For 9 crystals that contain tungsten, we calculated the density and mean nearest-neighbour distance with PBE, using GPAW 26.7.0. The results are given below.

```
crystal               density (g/cm³)  mean nearest-neighbour distance (Å)
ReWO6 (P4/mmm)                    7.1                                 1.89
IrWO6 (P4/mmm)                    7.2                                 1.90
Cd3WPb3Sb2O14 (P321)              6.4                                 2.00
Ta3WSi2 (C2)                     13.6                                 2.58
Ta2PtWGe4 (Pm)                   13.0                                 2.59
TiAl2Ru2W (Imm2)                  9.0                                 2.62
Ni4WMo3 (P-6m2)                  10.9                                 2.65
CrW3 (Fm-3m)                     16.6                                 2.70
NbW3 (P2/m)                      16.2                                 2.77
```

Of the crystals in the table, CrW3 has the highest density (16.6 g/cm³) and Cd3WPb3Sb2O14 the lowest density (6.4 g/cm³). Crystals with a higher density tend to have a larger mean nearest-neighbour distance as well. Ta3WSi2 departs from this trend. Its density is higher than that of TiAl2Ru2W (13.6 g/cm³ against 9.0 g/cm³), yet its mean nearest-neighbour distance is smaller (2.58 Å against 2.62 Å). For the 3 crystals that contain oxygen, the mean density is 6.9 g/cm³. The remaining crystals average 13.2 g/cm³.